## Crystals of space group Cm, calculated minimum direct gaps

Below are minimum direct gaps of 9 crystals of space group Cm. We calculated them with Quantum ESPRESSO 7.5 at the PBEsol level. The crystal structures were relaxed beforehand with PBE. Mean atomic masses were not calculated. They were taken from the formulas.

| crystal | mean atomic mass (u) | minimum direct gap (eV) |
|---|---|---|
| AlGaInAs3 | 73 | 0.2 |
| AlGa4As5 | 68 | 0.4 |
| ZrHf2GeO8 | 54 | 2.9 |
| AlGaInP3 | 51 | 1.4 |
| AlGaInN3 | 42 | 1.1 |
| Sc5GaN6 | 32 | 1.5 |
| Mg2ScGa3O8 | 31 | 2.5 |
| YAl4GaN6 | 29 | 2.8 |
| Al3InO6 | 29 | 3.2 |

The minimum direct gap ranges from 0.2 eV for AlGaInAs3 to 3.2 eV for Al3InO6. In this table, the mean atomic mass tends to drop as the minimum direct gap rises.

ZrHf2GeO8 and Sc5GaN6 go against this tendency. ZrHf2GeO8 has the larger minimum direct gap (2.9 eV against 1.5 eV), but its mean atomic mass is higher (54 u against 32 u). One element moves down its group in AlGaInN3 1.1 eV, AlGaInP3 1.4 eV, AlGaInAs3 0.2 eV. The minimum direct gap does not follow this in a single direction.